Each of the 7 crystals of space group Pmmm that contain germanium in the table was calculated with PBEsol in the unnamed code, and the columns give the resulting band gap, lattice parameter a and density.

```
crystal,band gap (eV),a (Å),density (g/cm³)
TiGeO4,1.40,2.90,5.15
SiGeO4,2.95,2.78,5.28
Ti2GeSnO8,1.37,2.98,5.42
GeSnO4,0.73,3.06,6.50
Hf3GeO8,1.58,3.14,8.63
Hf2TaNbGe4,0.00,3.75,11.07
Ta4Si3Ge,0.00,3.54,11.68
```

The lattice parameter a ranges from 2.78 Å for SiGeO4 to 3.75 Å for Hf2TaNbGe4. In this table, density and lattice parameter a tend to rise together. Against this tendency, SiGeO4 combines a higher density than TiGeO4 (5.28 g/cm³ against 5.15 g/cm³) with a lattice parameter a that is smaller (2.78 Å against 2.90 Å).